# Volume per atom and formation energy across a set of crystals that contain aluminium

The workflow computed volume per atom and formation energy for 12 crystals that contain aluminium. It used PBE as the method and VASP 6.6.1 as the program. The results are collected in the following table. Unlike the other values, the mean atomic mass requires no calculation. The formula determines it.

```
crystal	structure	mean atomic mass (u)	volume per atom (Å³)	formation energy (eV/atom)
LaAlAu3Ge	P2/m	138.24	20.7	-0.565
Al2Cu2Pt	R3m	75.23	14.2	-0.262
AlGa2Sb2N	I-4m2	70.66	22.9	0.154
AlAuN2	R3m	62.99	12.7	0.207
Al6Sb2As3P	Cm	55.10	25.1	-0.375
NbAl2Ni	I-4m2	51.39	14.8	-0.278
TmMn6Al6	Immm	50.80	14.4	-0.253
DyAl6Fe6	Immm	50.73	14.1	-0.385
AlCd2O4	spinel	45.11	12.8	-1.467
Al2GaN3	Cmcm	27.62	10.5	-0.911
Sc2Al2SiO8	Cm	23.07	11.2	-3.001
Al3BN4	Cm	18.47	9.5	-1.146
```

- The formation energy is highest for AlAuN2 (0.207 eV/atom) and lowest for Sc2Al2SiO8 (-3.001 eV/atom).
- As a rule, the formation energy is higher in crystals whose mean atomic mass is higher.
- LaAlAu3Ge and TmMn6Al6 are an example of an exception. Although the mean atomic mass of LaAlAu3Ge is higher, at 138.24 u against 50.80 u, its formation energy is lower, at -0.565 eV/atom against -0.253 eV/atom.

Densities from PBE are usually slightly too low. This is because PBE usually gives slightly larger volumes than measured.